The table listed the distance to the site's neighbours and change in volume per atom of 9 point defects in crystals that contain molybdenum, calculated with r2SCAN in the unnamed code.

| crystal | crystal structure | defect | mean distance to neighbours (Å) | change in volume (%) |
|---|---|---|---|---|
| WMo | CsCl type | 12.5% Pb | 2.83 | 2.633 |
| WMoSi2Ge2 | Amm2 | Zr-doped, cell of 36 atoms | 2.72 | 1.713 |
| Mo | bcc | Sc-doped, cell of 32 atoms | 2.79 | 0.579 |
| MoN | P6_3/mmc | Zn-doped, cell of 32 atoms | 2.25 | 0.111 |
| MoP | WC type | W-doped, cell of 36 atoms | 2.45 | 0.016 |
| MgMoN2 | P6_3/mmc | V-doped, cell of 32 atoms | 2.08 | −0.712 |
| MoB2 | R-3m | V-doped, cell of 24 atoms | 2.30 | −1.060 |
| TiAlMo2C2 | P6_3/mmc | 25% V | 2.02 | −1.524 |
| BaMoO4 | I4_1/a | Na-doped, cell of 24 atoms | 2.71 | −3.119 |

A larger distance to the site's neighbours mostly went together with a larger change in volume per atom. An exception was Na-doped BaMoO4: its distance to the site's neighbours of 2.71 Å was larger than the 2.25 Å of Zn-doped MoN, yet its change in volume per atom, −3.119 %, was smaller than that of Zn-doped MoN, 0.111 %. Although the distance to the site's neighbours of Zr-doped WMoSi2Ge2 (2.72 Å) was close to that of Na-doped BaMoO4 (2.71 Å), the change in volume per atom differed markedly between them, 1.713 % against −3.119 %. WMo with 12.5% Pb showed the largest change in volume per atom in the table (2.633 %), while the smallest change in volume per atom, −3.119 %, was found for Na-doped BaMoO4.